Here we look at 10 films with (11-20) faces. Their band gap and electron affinity, given in the table, come from calculations with rSCAN carried out in GPAW 26.7.0. The calculations were done on structures relaxed beforehand with a separate method, PBEsol.

| crystal | crystal structure | film | band gap (eV) | electron affinity (eV) |
|---|---|---|---|---|
| InCuTeS(11-20) | R3m | 8.4 Å | 0.36 | 4.7 |
| CuH(11-20) | wurtzite | 8.5 Å | 0.96 | 3.7 |
| In2SbAs(11-20) | P3m1 | 8.9 Å | 1.25 | 3.9 |
| Si2Ge(11-20) | P3m1 | 7.8 Å, H-capped | 1.45 | 3.4 |
| CuCl(11-20) | wurtzite | 9.3 Å | 1.65 | 3.8 |
| ZnHgSeS(11-20) | P3m1 | 8.0 Å | 1.68 | 4.3 |
| Zn3Te2S(11-20) | P3m1 | 6.2 Å | 2.06 | 3.7 |
| AlP(11-20) | wurtzite | 11.6 Å | 2.14 | 4.0 |
| ZnHgTeSe(11-20) | P3m1 | 4.3 Å | 2.30 | 3.6 |
| CsNbF6(11-20) | R-3 | 12.0 Å | 5.95 | 4.1 |

The band gap is largest for CsNbF6(11-20), at 5.95 eV, and smallest for InCuTeS(11-20), at 0.36 eV. The electron affinity does not follow the band gap in any obvious way here. If we split the table, the 3 crystals that contain copper come to a mean band gap of 0.99 eV, and the remaining ones to 2.40 eV.